## Calculated change in volume per atom and distance to the site's neighbours of point defects in crystals that contain sulfur

Calculated values of change in volume per atom and distance to the site's neighbours are reported here for 10 point defects in crystals that contain sulfur. They were obtained with the unnamed plane-wave code at the r2SCAN+D3(BJ) level.

```
crystal    crystal structure                      defect  change in volume (%)  mean distance to neighbours (Å)
ZnS                      R3m                       20% C                  −4.2                             2.29
NbS2                P6_3/mmc                       25% P                  −1.4                             2.35
TiS2               CdI2 type                    12.5% Br                   3.6                             2.64
SnS2               CdI2 type  Ge-doped, cell of 27 atoms                  −1.4                             2.45
CdS                 wurtzite  Ge-doped, cell of 48 atoms                   0.6                             2.64
Hf2TeSe2S               P3m1   P-doped, cell of 24 atoms                  −1.8                             2.53
NbMoSeS3                P3m1   P-doped, cell of 24 atoms                  −0.4                             2.42
Nb2WMoS8                Pmm2  Sb-doped, cell of 48 atoms                   1.0                             2.56
As2S3                 P2_1/c                    4.17% Br                  −0.6                             2.78
Bi2S2O                  Cmme  Sb-doped, cell of 30 atoms                   2.8                             2.97
```

Sb-doped Bi2S2O shows the largest distance to the site's neighbours of all entries, 2.97 Å. At the other end of the range lies ZnS with 20% C, with 2.29 Å. On the whole, the change in volume per atom tends to be larger where the distance to the site's neighbours is larger. The trend does not hold for As2S3 with 4.17% Br and Sb-doped Nb2WMoS8. The distance to the site's neighbours is larger for As2S3 with 4.17% Br (2.78 Å) than for Sb-doped Nb2WMoS8 (2.56 Å), but the change in volume per atom of As2S3 with 4.17% Br, −0.6 %, is smaller than the 1.0 % of Sb-doped Nb2WMoS8.